# Computed elastic constant C44, basal-plane phonon-limited hole mobility at 300 K and basal-plane phonon-limited electron mobility at 300 K of crystals of space group P3m1

For 7 crystals of space group P3m1, the table gives elastic constant C44, basal-plane phonon-limited hole mobility at 300 K and basal-plane phonon-limited electron mobility at 300 K. The values come from PBEsol calculations run in Quantum ESPRESSO 7.5. For the mobility, the bands were fitted to HSE06 in VASP, and the electron–phonon couplings come from a GGA in Quantum ESPRESSO.

```json
[
  {"crystal": "CdZnS2", "C44 (GPa)": 20, "basal-plane phonon-limited hole mobility at 300 K (cm²/(V s))": 30.9, "basal-plane phonon-limited electron mobility at 300 K (cm²/(V s))": 363.4},
  {"crystal": "Zn2SeS", "C44 (GPa)": 25, "basal-plane phonon-limited hole mobility at 300 K (cm²/(V s))": 100.8, "basal-plane phonon-limited electron mobility at 300 K (cm²/(V s))": 486.3},
  {"crystal": "GaAlP2", "C44 (GPa)": 39, "basal-plane phonon-limited hole mobility at 300 K (cm²/(V s))": 189.8, "basal-plane phonon-limited electron mobility at 300 K (cm²/(V s))": 392.1},
  {"crystal": "Ga2InN3", "C44 (GPa)": 66, "basal-plane phonon-limited hole mobility at 300 K (cm²/(V s))": 65.7, "basal-plane phonon-limited electron mobility at 300 K (cm²/(V s))": 1810.0},
  {"crystal": "GaBP2", "C44 (GPa)": 66, "basal-plane phonon-limited hole mobility at 300 K (cm²/(V s))": 754.9, "basal-plane phonon-limited electron mobility at 300 K (cm²/(V s))": 467.1},
  {"crystal": "AlGa2N3", "C44 (GPa)": 94, "basal-plane phonon-limited hole mobility at 300 K (cm²/(V s))": 80.4, "basal-plane phonon-limited electron mobility at 300 K (cm²/(V s))": 1323.4},
  {"crystal": "SiC", "C44 (GPa)": 129, "basal-plane phonon-limited hole mobility at 300 K (cm²/(V s))": 173.6, "basal-plane phonon-limited electron mobility at 300 K (cm²/(V s))": 601.0}
]
```

On the whole, elastic constant C44 follows basal-plane phonon-limited electron mobility at 300 K: where the basal-plane phonon-limited electron mobility at 300 K is higher, the elastic constant C44 tends to be higher. The trend does not hold for Ga2InN3 and SiC. Although the basal-plane phonon-limited electron mobility at 300 K of Ga2InN3 is higher (1810.0 cm²/(V s) versus 601.0 cm²/(V s)), its elastic constant C44 is lower (66 GPa versus 129 GPa). At the top of the range in elastic constant C44 stands SiC with 129 GPa. At the bottom stands CdZnS2 with 20 GPa.